Calculated values (PBE, VASP) of the elastic constant C12, Young's modulus and Poisson's ratio are listed for 15 crystals that contain sulfur.

\begin{tabular}{lrrr}
\hline
crystal & C12 (GPa) & Young's modulus (GPa) & Poisson's ratio \\
\hline
CeS (rock salt) & 14.11 & 130.85 & 0.252 \\
NdS (rock salt) & 17.49 & 95.88 & 0.264 \\
SrS (rock salt) & 18.88 & 79.48 & 0.228 \\
Cd3Se2S (I-4m2) & 28.04 & 42.07 & 0.354 \\
Cd4HgS5 (I-4m2) & 31.28 & 46.18 & 0.355 \\
Tl2SnAs2S6 (P-3) & 31.38 & 30.17 & 0.288 \\
Hg3TeS2 (P3m1) & 32.94 & 36.00 & 0.361 \\
CsAlS2 (Fd-3m) & 34.30 & 34.43 & 0.348 \\
ZnHgS2 (R3m) & 39.91 & 58.08 & 0.333 \\
Be2Hg2SeS3 (P3m1) & 40.42 & 64.56 & 0.322 \\
CdPb3S4 (R-3m) & 45.83 & 58.88 & 0.328 \\
CdSnSeS (P4/mmm) & 53.14 & 69.06 & 0.297 \\
Ge2SeS (P4/mmm) & 54.38 & 110.36 & 0.198 \\
Al2CuAgS4 (I-4) & 58.65 & 72.61 & 0.331 \\
LaHS (P4/nmm) & 59.29 & 101.57 & 0.270 \\
\hline
\end{tabular}

The Poisson's ratio tends to be lower where the Young's modulus is higher. This does not hold for ZnHgS2 and Tl2SnAs2S6. The Young's modulus of ZnHgS2, 58.08 GPa, exceeds the 30.17 GPa of Tl2SnAs2S6, but the Poisson's ratio of ZnHgS2 is higher: 0.333 against 0.288. Young's modulus: maximum 130.85 GPa (CeS), minimum 30.17 GPa (Tl2SnAs2S6).